Calculations with SevenNet-l3i5 in SevenNet supplied the lattice parameter c, volume per atom, density and formation energy shown for the 6 crystals of space group P3m1 that contain bromine in this table. These results say nothing about whether each crystal can be made, and some of the structures exist only on paper.

| crystal | c (Å) | volume per atom (Å³) | density (g/cm³) | formation energy (eV/atom) |
|---|---|---|---|---|
| Cs3BiSbBr9 | 10.03 | 41.782 | 4.112 | -1.33 |
| MgHgAsBr | 7.31 | 31.664 | 4.979 | -0.48 |
| ZnHgAsBr | 7.41 | 28.898 | 6.045 | -0.28 |
| CoHgAsBr | 7.96 | 23.706 | 7.256 | -0.04 |
| Li2BrCl | 6.52 | 23.494 | 2.284 | -1.74 |
| Cu2BrCl | 6.45 | 21.386 | 4.706 | -0.37 |

No crystal here exceeds CoHgAsBr in formation energy, and none falls below Li2BrCl, whose value of -1.74 eV/atom compares with -0.04 eV/atom for CoHgAsBr. As a rule, though with exceptions, a crystal whose formation energy is higher also has a higher density. Among the crystals that break the pattern are Cu2BrCl and MgHgAsBr, where a higher formation energy for Cu2BrCl (-0.37 eV/atom against -0.48 eV/atom) goes with a lower density (4.706 g/cm³ against 4.979 g/cm³).